This table summarises the maximum atomic spin moments of 10 crystals of four elements. The values are not measured but were calculated with PBE in SIESTA. The crystal structures had been relaxed beforehand with PBEsol. The column of mean atomic mass is obtained from the formula of each crystal rather than from the calculations.

| crystal | structure | mean atomic mass (u) | max. spin moment of an atom (μB) |
|---|---|---|---|
| Co2Ni2PdPt | P3m1 | 89.5 | 1.82 |
| CoCu2Ag3Sn2 | R3m | 93.4 | 1.46 |
| Fe2CoNi3B6 | Amm2 | 34.3 | 1.22 |
| Cs4LiFeBr8 | P4/mmm | 88.1 | 2.61 |
| FeCo6RuSi8 | R3 | 45.9 | 0.54 |
| CaLaNi2O6 | Fm-3m | 39.2 | 0.30 |
| LaZnCo3Ni | P-6m2 | 73.3 | 1.24 |
| Ba2Mn2Bi2O | P6_3/mmc | 116.9 | 4.50 |
| Li4In2CoAu | R3m | 64.2 | 0.72 |
| Mg2Mn3AlSe8 | R-3m | 62.3 | 3.79 |

The table shows a broad tendency for the maximum atomic spin moment to follow the mean atomic mass: where the mean atomic mass is higher, the maximum atomic spin moment is usually larger too. CoCu2Ag3Sn2 departs from this tendency. Its mean atomic mass is higher than that of Mg2Mn3AlSe8 (93.4 u against 62.3 u), yet its maximum atomic spin moment is smaller (1.46 μB against 3.79 μB). Of the crystals listed, Ba2Mn2Bi2O has the largest maximum atomic spin moment, at 4.50 μB, and CaLaNi2O6 the smallest maximum atomic spin moment, at 0.30 μB.